The table below lists the ionisation energy and minimum direct gap of 14 films with (11-20) faces, all calculated with HSE06@PBE in GPAW 26.7.0. Before these calculations, the crystal structures had been relaxed with r2SCAN.

| crystal | crystal structure | film | ionisation energy (eV) | minimum direct gap (eV) |
|---|---|---|---|---|
| AlGa2AsP2(11-20) | P3m1 | 5.9 Å | 5.8 | 1.269 |
| AlInSbP(11-20) | P3m1 | 8.5 Å | 5.5 | 1.848 |
| Cs2PtC2(11-20) | P-3m1 | 5.8 Å | 1.8 | 1.944 |
| Cs2O(11-20) | R-3m | 4.1 Å | 3.1 | 1.976 |
| AlGaAsP(11-20) | P3m1 | 9.8 Å | 5.7 | 2.153 |
| SiGe(11-20) | wurtzite | 11.9 Å, H-capped | 4.8 | 2.185 |
| BaS(11-20) | NiAs type | 10.9 Å | 4.6 | 2.790 |
| YTeCl(11-20) | P6_3mc | 4.2 Å | 6.1 | 2.926 |
| GaBN2(11-20) | P3m1 | 5.7 Å | 6.0 | 3.118 |
| GaAlN2(11-20) | P3m1 | 7.9 Å | 6.5 | 3.382 |
| MgCdS2(11-20) | P3m1 | 8.2 Å | 7.0 | 3.452 |
| Li2S(11-20) | P6_3/mmc | 9.7 Å | 5.8 | 4.197 |
| KClO3(11-20) | R3m | 11.4 Å | 7.5 | 7.016 |
| CsSbF6(11-20) | R-3 | 11.3 Å | 11.3 | 7.881 |

The ionisation energy spans from 1.8 eV for Cs2PtC2(11-20) up to 11.3 eV for CsSbF6(11-20). Crystals with a higher ionisation energy tend to have a larger minimum direct gap as well, though not in every case. The trend does not hold for AlGa2AsP2(11-20) and BaS(11-20). AlGa2AsP2(11-20) has a higher ionisation energy than BaS(11-20) (5.8 eV and 4.6 eV). Its minimum direct gap of 1.269 eV is still smaller than the 2.790 eV of BaS(11-20).